Crystals that contain manganese and their calculated net spin moments per atom

For 12 crystals that contain manganese, the table reports net spin moments per atom as obtained from calculations with r2SCAN+rVV10. These calculations were carried out in VASP. The atomic positions and cell shapes had been optimised with r2SCAN in advance. The mean atomic mass requires no calculation beyond the formula of each crystal.

\begin{tabular}{lrr}
\hline
crystal & net moment per atom (μB) & mean atomic mass (u) \\
\hline
MnNiPdPt (P2/m) & 1.341 & 104 \\
Mn5FeSn2 (Amm2) & 2.655 & 71 \\
MnCo3Ni (R3m) & 1.968 & 58 \\
MnFeCo3Ni3 (P-4m2) & 1.753 & 58 \\
MnAlCo2 (Pm-3m) & 1.145 & 50 \\
MnAlCo2 (Heusler) & 1.042 & 50 \\
Mn5FeSi2 (Amm2) & 2.196 & 48 \\
Sr3HfMn2O9 (P4/mmm) & 0.000 & 46 \\
Sr2MnO4 (I4/mmm) & 0.000 & 42 \\
MnH4Br2O2 (C2/m) & 0.556 & 28 \\
KMnCO3F (P-6m2) & 0.714 & 25 \\
MnCO3 (R-3c) & 0.000 & 23 \\
\hline
\end{tabular}

Where the net spin moment per atom is larger, the mean atomic mass is usually higher as well. A counterexample is found in Mn5FeSi2 and MnNiPdPt. With 2.196 μB against 1.341 μB, Mn5FeSi2 has the larger net spin moment per atom. With 48 u against 104 u, its mean atomic mass is still lower than that of MnNiPdPt. The mean net spin moment per atom is 0.254 μB over the 5 crystals that contain oxygen. Over all other crystals it is 1.729 μB.